Listed below are 6 crystals with the rutile structure with their density of states near the Fermi level, lattice parameter a and formation energy. These are calculated values, obtained with LDA in SIESTA 5.4.2. The column for mean atomic mass requires no calculation, since it follows from the formula.

| crystal | DOS within 0.2 eV of the Fermi level (states/eV per atom) | mean atomic mass (u) | a (Å) | formation energy (eV/atom) |
|---|---|---|---|---|
| NiO2 | 0.962 | 30.2 | 4.21 | -1.005 |
| CuO2 | 0.976 | 31.8 | 4.30 | -0.349 |
| NbS2 | 0.517 | 52.3 | 5.97 | -1.175 |
| IrO2 | 0.449 | 74.7 | 4.43 | -1.272 |
| WS2 | 0.534 | 82.7 | 5.79 | -0.674 |
| PbSe2 | 0.894 | 121.7 | 6.49 | 0.173 |

There is a general tendency for the mean atomic mass to be higher where the lattice parameter a is larger. An exception can be seen in NbS2, whose lattice parameter a (5.97 Å) is larger than that of IrO2 (4.43 Å), while its mean atomic mass (52.3 u) is lower than that of IrO2 (74.7 u).